# The volume per atom and formation energy of crystals of space group R3m

For 14 crystals of space group R3m, we calculated the volume per atom and formation energy with PBEsol, using VASP. The results are collected in the table below. The mean atomic mass is not produced by the calculations but is fixed by the formula.

| crystal | volume per atom (Å³) | mean atomic mass (u) | formation energy (eV/atom) |
|---|---|---|---|
| Bi3As5 | 26.218 | 125.2 | 0.016 |
| SrZrAg2Sn2 | 24.925 | 105.3 | -0.342 |
| Ta2Co9W | 11.387 | 89.7 | -0.234 |
| Zn2NiAuGe2 | 16.422 | 88.6 | -0.140 |
| GaIn6As5N2 | 23.497 | 82.9 | 0.010 |
| TiTaNb2Co8 | 12.054 | 73.8 | -0.253 |
| Si2GeSn2 | 26.109 | 73.2 | 0.121 |
| KGaTeS | 33.818 | 67.1 | -0.637 |
| Sc2Ni2SnS | 16.825 | 59.7 | -0.818 |
| Zn3Ga2O6 | 11.123 | 39.2 | -1.675 |
| FeAsO3 | 13.092 | 35.8 | -1.144 |
| KBrO3 | 16.642 | 33.4 | -0.763 |
| ZnSiN2 | 10.459 | 30.4 | -0.624 |
| MgAl3GaCuO8 | 9.710 | 26.2 | -2.513 |

- Of all the entries, Si2GeSn2 reaches the highest formation energy (0.121 eV/atom), while MgAl3GaCuO8 has the lowest formation energy (-2.513 eV/atom).
- Broadly, where the formation energy is higher, the mean atomic mass is higher too.
- One departure concerns Si2GeSn2 and SrZrAg2Sn2. With 0.121 eV/atom, Si2GeSn2 has a higher formation energy than SrZrAg2Sn2 with -0.342 eV/atom, but its mean atomic mass is lower: 73.2 u compared with 105.3 u.